Below are the density of states near the Fermi level, band gap and formation energy of 10 crystals that contain calcium. All values were calculated with AM05 in SIESTA 5.4.2.

| crystal | structure | DOS within 0.2 eV of the Fermi level (states/eV per atom) | band gap (eV) | formation energy (eV/atom) |
|---|---|---|---|---|
| BaCaRu2O6 | Imm2 | 0.642 | 0.000 | -1.8564 |
| CaSnBi2 | P4/mmm | 0.536 | 0.000 | -0.4363 |
| CaFe2As2 | I4/mmm | 0.511 | 0.000 | -0.5280 |
| CaAl2Ga2 | P-3m1 | 0.471 | 0.000 | -0.1485 |
| CaAl2 | I4/mmm | 0.460 | 0.000 | -0.1151 |
| CaCu5 | P6/mmm | 0.424 | 0.000 | -0.0608 |
| CaGe2Sn | P4/mmm | 0.420 | 0.000 | -0.3296 |
| CaSbBr | Fdd2 | 0.361 | 0.000 | -0.9027 |
| CaCd2S3 | Cmmm | 0.172 | 0.000 | -0.8267 |
| CaAl2Si2 | P-3m1 | 0.147 | 0.000 | -0.2861 |

In this table, the formation energy and the density of states near the Fermi level show no clear relation. For the 3 crystals that contain aluminium, the mean formation energy comes to -0.1832 eV/atom. The remaining crystals have a mean of -0.7058 eV/atom. The formation energy ranges from -1.8564 eV/atom for BaCaRu2O6 to -0.0608 eV/atom for CaCu5.